**Fermi velocity, density of states near the Fermi level and maximum zone-centre phonon frequency without LO shift for a set of crystals that contain boron**

Each row gives one of 10 crystals that contain boron. The columns hold the Fermi velocity, density of states near the Fermi level and maximum zone-centre phonon frequency without LO shift, as calculated with r2SCAN in VASP.

| crystal | structure | mean Fermi velocity (×10⁵ m/s) | DOS within 0.2 eV of the Fermi level (states/eV per atom) | max. phonon at Γ, no LO shift (cm⁻¹) |
|---|---|---|---|---|
| MgB2 | P6/mmm | 8.8 | 0.22 | 708 |
| InBAsP | R3m | 7.5 | 0.24 | 718 |
| HfB | rock salt | 7.3 | 0.52 | 455 |
| LuB2 | P6/mmm | 7.2 | 0.26 | 685 |
| ZrHfB2 | P4/mmm | 6.9 | 0.54 | 549 |
| LaB2 | P6/mmm | 5.4 | 0.55 | 603 |
| NiB | NiAs type | 4.4 | 0.49 | 1000 |
| VB | Cmcm | 4.1 | 0.28 | 792 |
| CrB | Cmcm | 3.6 | 0.61 | 844 |
| TaSn2B | P3m1 | 3.1 | 0.18 | 464 |

These data show no clear trend of Fermi velocity with density of states near the Fermi level. Of all entries, CrB shows the highest density of states near the Fermi level (0.61 states/eV per atom). The lowest density of states near the Fermi level belongs to TaSn2B (0.18 states/eV per atom).